## Calculated Fermi velocity and density of states near the Fermi level of crystals of space group P-6m2

We used VASP with r2SCAN+rVV10 to calculate the Fermi velocity and density of states near the Fermi level of 9 crystals of space group P-6m2. The table shows what came out. A note on structures. These were relaxed with PBEsol before the calculations here. Do not count the mean atomic mass among the results. You can work it out from the formula.

| crystal | mean atomic mass (u) | mean Fermi velocity (×10⁵ m/s) | DOS within 0.2 eV of the Fermi level (states/eV per atom) |
|---|---|---|---|
| ZrMoN2 | 54 | 2.327 | 0.2 |
| WMoN2 | 77 | 6.524 | 0.5 |
| SrGeSn | 93 | 7.349 | 0.4 |
| ZrHfN2 | 74 | 6.085 | 0.2 |
| Ti2SiPb | 83 | 2.934 | 0.5 |
| SrAlGe | 62 | 6.310 | 0.4 |
| NbMoN2 | 54 | 4.952 | 0.4 |
| Co3Rh | 70 | 3.887 | 0.8 |
| HfTaN2 | 97 | 3.591 | 0.5 |

In this set, SrGeSn has the highest Fermi velocity: 7.349 ×10⁵ m/s. ZrMoN2 lies at the other end, with 2.327 ×10⁵ m/s. Now compare Fermi velocity and mean atomic mass. In this table there is no clear relation between them.